**Crystals of three elements and their longitudinal speed of sound, transverse speed of sound and minimum optical phonon frequency**

The longitudinal speed of sound, transverse speed of sound and minimum optical phonon frequency of 10 crystals of three elements are given below. Each value is a calculated result. The calculations used LDA in the unnamed code.

| crystal | longitudinal speed of sound (km/s) | transverse speed of sound (km/s) | min. optical phonon at Γ (cm⁻¹) |
|---|---|---|---|
| Nb2MoN3 (Cmcm) | 8.481 | 4.78 | 190.38 |
| Al2CoCu (Cmmm) | 6.809 | 3.81 | -61.27 |
| Mn4FeCo3 (P4/mmm) | 6.660 | 3.45 | 124.11 |
| CaSiF6 (Fm-3m) | 6.765 | 3.42 | -32.98 |
| AlRu2Mo (Heusler) | 6.450 | 3.18 | 152.71 |
| Hf4CN2 (I4/mmm) | 5.483 | 3.07 | 130.31 |
| AlOs2Mo (Heusler) | 5.632 | 2.88 | 181.09 |
| Na2PdC2 (P-3m1) | 4.997 | 2.60 | 93.18 |
| RbAgF3 (cubic perovskite) | 4.543 | 2.02 | 75.56 |
| Hg3TeS2 (I4/mmm) | 3.326 | 1.57 | 26.71 |

Knowing the transverse speed of sound does not help to predict the minimum optical phonon frequency for these crystals. The minimum optical phonon frequency ranges from -61.27 cm⁻¹ to 190.38 cm⁻¹. The low end is Al2CoCu. The high end is Nb2MoN3.

Read each negative frequency in the table as an imaginary one. Imaginary frequencies indicate that this arrangement of atoms is not stable.